We have now completed PBEsol calculations in the unnamed code for 12 crystals that contain copper, and the table below gives the resulting density, longitudinal speed of sound and Debye temperature for each of them.

| crystal | structure | density (g/cm³) | longitudinal speed of sound (km/s) | elastic Debye temperature (K) |
|---|---|---|---|---|
| Al2CuAgS4 | I-4 | 3.800 | 5.6 | 338.6 |
| GaCdCuS3 | Cm | 4.677 | 4.9 | 297.2 |
| ScCuTe2 | I-42d | 5.140 | 3.4 | 122.9 |
| Al3CuAg | P3m1 | 5.243 | 5.2 | 315.9 |
| TiAlCu2 | P4/mmm | 6.277 | 6.0 | 454.0 |
| Ti4Al3CoCu8 | P4/mmm | 6.646 | 5.8 | 414.6 |
| Al3CuRu2 | Cmmm | 7.356 | 6.7 | 528.0 |
| TiNbCu2 | Pmmm | 7.913 | 5.4 | 360.6 |
| In2Ni3Cu | P-6m2 | 8.414 | 4.9 | 345.3 |
| CuAgSn | half-Heusler | 8.594 | 3.8 | 209.8 |
| Ni3Cu | Cu3Au type | 9.401 | 6.0 | 473.4 |
| Cd8CuPt3 | Pm-3m | 10.331 | 3.2 | 134.3 |

Of all the entries, Cd8CuPt3 shows the highest density, namely 10.331 g/cm³, and Al2CuAgS4 the lowest, namely 3.800 g/cm³. As far as this table shows, the Debye temperature and the density vary independently of each other.